### Mean nearest-neighbour distance, minimum direct gap, electronic permittivity and static permittivity of crystals of space group R-3m

We calculate the mean nearest-neighbour distance, minimum direct gap, electronic permittivity and static permittivity of 18 crystals of space group R-3m with LDA, using VASP, and collect the results in the table below.

```
crystal     mean nearest-neighbour distance (Å)  minimum direct gap (eV)  electronic relative permittivity  static relative permittivity
ScInN2                                     2.25                    2.749                             8.954                          40.6
ScGaN2                                     2.14                    2.788                             8.897                          43.4
RbYTe2                                     3.17                    1.903                             7.124                          13.1
InAlN2                                     2.12                    2.338                             7.079                          27.2
SrCaTe2                                    3.16                    2.263                             6.777                          11.8
SrCaS2                                     2.85                    2.686                             5.217                          11.4
BaSrO2                                     2.61                    2.294                             4.207                          29.7
MgZnO2                                     2.09                    3.194                             3.916                          15.0
SrCaO2                                     2.43                    3.350                             3.915                          16.6
NaLaO2                                     2.45                    4.411                             3.893                          18.7
RbLaO2                                     2.55                    3.167                             3.875                          17.8
SrMgO2                                     2.27                    3.739                             3.821                          15.5
KLaO2                                      2.52                    3.579                             3.784                          16.8
AgBiF4                                     2.32                    2.155                             3.551                          16.2
Cs2CdSe2O6                                 2.01                    4.044                             3.549                           8.1
K2CdSe2O6                                  1.94                    4.149                             3.336                           9.1
Sr3P2O8                                    1.75                    5.883                             3.238                          18.5
NaAlO2                                     2.02                    5.251                             2.944                           7.8
```

- A higher electronic permittivity largely goes together with a smaller minimum direct gap, though not for every pair of crystals.
- Compared with AgBiF4, ScGaN2 has a higher electronic permittivity (8.897 against 3.551) but a larger minimum direct gap (2.788 eV against 2.155 eV), contrary to the trend.
- Although the electronic permittivity of AgBiF4 (3.551) is close to that of Cs2CdSe2O6 (3.549), the two differ clearly in minimum direct gap, with 2.155 eV and 4.044 eV.